# A survey of band gaps in crystals with the rock-salt structure

The table below lists the calculated band gaps of 9 crystals with the rock-salt structure, obtained with PBE in Elk. Before these calculations, all structures were relaxed with r2SCAN. The mean atomic mass is not a calculated result but follows directly from the chemical formula.

```
crystal  mean atomic mass (u)  band gap (eV)
SrS                     59.84            2.5
TaP                    105.96            0.0
AlN                     20.49            4.7
LiH                      3.97            3.0
SnTe                   123.16            0.0
KCl                     37.27            5.2
NaCl                    29.22            5.2
CdSe                    95.69            0.0
GeTe                   100.11            0.3
```

In this set the band gap and the mean atomic mass pull in opposite directions: where the band gap is larger, the mean atomic mass is mostly lower. KCl does not fit this tendency: its band gap is larger than that of LiH (5.2 eV against 3.0 eV), yet its mean atomic mass is higher (37.27 u against 3.97 u).